Calculated mean nearest-neighbour distance and formation energy for crystals of space group P-6m2

Here, 10 crystals of space group P-6m2 are listed with their mean nearest-neighbour distance and formation energy. Each value was computed with PBEsol in the unnamed code.

```
crystal   mean nearest-neighbour distance (Å)  formation energy (eV/atom)
CaMg14Nb                                 3.06                       0.099
Al3Hg                                    2.84                       0.074
Ru3MoSi4                                 2.46                      -0.518
Ta2SeS                                   2.52                      -0.630
V2SeS                                    2.39                      -0.813
TaMoN2                                   2.19                      -0.871
Nb2SeS                                   2.52                      -0.900
Ta2MoN3                                  2.20                      -1.020
Hf3TiN4                                  2.21                      -1.813
Y2CoNiO6                                 1.93                      -2.196
```

In most cases, a higher formation energy goes with a larger mean nearest-neighbour distance. One exception can be seen when V2SeS is compared with Nb2SeS. V2SeS has the higher formation energy, -0.813 eV/atom against -0.900 eV/atom. But its mean nearest-neighbour distance is smaller, 2.39 Å against 2.52 Å.